Here we give the minimum direct gap and electron affinity for 14 films with (100) faces that contain oxygen. These are calculated values, obtained with PBE in Quantum ESPRESSO.

| crystal | crystal structure | film | minimum direct gap (eV) | electron affinity (eV) |
|---|---|---|---|---|
| HfGeO4(100) | Cmmm | 16.5 Å | 0.954 | 6.80 |
| TiGeO4(100) | Cmmm | 9.7 Å | 1.036 | 6.43 |
| BaSn2PbO6(100) | I-42m | 8.8 Å | 1.261 | 4.71 |
| ZrSO(100) | P4/nmm | 14.4 Å | 1.295 | 4.60 |
| LaCuSeO(100) | P4/nmm | 8.1 Å | 1.400 | 2.22 |
| GeO2(100) | rutile | 15.6 Å | 1.629 | 6.59 |
| AlGa3O6(100) | – | 12 Å, Al at the surface | 2.382 | 4.36 |
| ScGaO3(100) | Pnma | 8.1 Å | 2.465 | 3.79 |
| Mg2ZnO3(100) | C2/m | 12.8 Å | 2.549 | 2.72 |
| BaLaGaO4(100) | I4mm | 4.0 Å | 2.617 | 1.73 |
| SiGeN2O(100) | P2_1 | 4.8 Å | 2.751 | 4.23 |
| HfTiO4(100) | I-4m2 | 5.9 Å | 2.804 | 4.05 |
| Mg5ZnO6(100) | C2/m | 6.4 Å | 3.130 | 2.14 |
| Al2O3(100) | Pbcn | 14.2 Å | 4.058 | 2.09 |

In this set, a larger minimum direct gap generally comes with a smaller electron affinity, although the relation is not strict. SiGeN2O(100) goes against the trend when set beside LaCuSeO(100). Its minimum direct gap is larger, 2.751 eV against 1.400 eV, while its electron affinity is larger, 4.23 eV against 2.22 eV. Al2O3(100) has the largest minimum direct gap in the set, at 4.058 eV, while the smallest minimum direct gap belongs to HfGeO4(100), at 0.954 eV. For the other crystals the mean minimum direct gap is 2.396 eV, whereas the 4 crystals that contain germanium average 1.593 eV.